Calculated density and lattice parameter c of crystals with the wurtzite structure

The table lists the calculated density and lattice parameter c of 17 crystals with the wurtzite structure, obtained at the CHGNet 0.3.0 level with the chgnet package.

```json
[
  {"crystal": "CdTe", "density (g/cm³)": 5.450, "c (Å)": 7.6928},
  {"crystal": "MgTe", "density (g/cm³)": 3.658, "c (Å)": 7.6285},
  {"crystal": "AlSb", "density (g/cm³)": 4.121, "c (Å)": 7.2809},
  {"crystal": "ZnTe", "density (g/cm³)": 5.407, "c (Å)": 7.2581},
  {"crystal": "CdSe", "density (g/cm³)": 5.307, "c (Å)": 7.2176},
  {"crystal": "MgSe", "density (g/cm³)": 3.148, "c (Å)": 7.0094},
  {"crystal": "CdS", "density (g/cm³)": 4.573, "c (Å)": 6.9182},
  {"crystal": "AlAs", "density (g/cm³)": 3.592, "c (Å)": 6.7161},
  {"crystal": "LiBr", "density (g/cm³)": 2.806, "c (Å)": 6.5991},
  {"crystal": "MgS", "density (g/cm³)": 2.022, "c (Å)": 6.5267},
  {"crystal": "SnC", "density (g/cm³)": 6.590, "c (Å)": 5.8944},
  {"crystal": "SnS", "density (g/cm³)": 4.100, "c (Å)": 5.7695},
  {"crystal": "CuO", "density (g/cm³)": 5.789, "c (Å)": 5.3914},
  {"crystal": "ZnO", "density (g/cm³)": 5.449, "c (Å)": 5.2832},
  {"crystal": "BP", "density (g/cm³)": 2.967, "c (Å)": 5.2279},
  {"crystal": "LiF", "density (g/cm³)": 2.031, "c (Å)": 4.9358},
  {"crystal": "CuH", "density (g/cm³)": 6.652, "c (Å)": 4.6750}
]
```

- The density ranged from 2.022 g/cm³ for MgS to 6.652 g/cm³ for CuH.
- The lattice parameters c did not follow the densities in any evident way.
- Where only one element changed, moving down its group, the density went up steadily: MgS 2.022 g/cm³, MgSe 3.148 g/cm³, MgTe 3.658 g/cm³.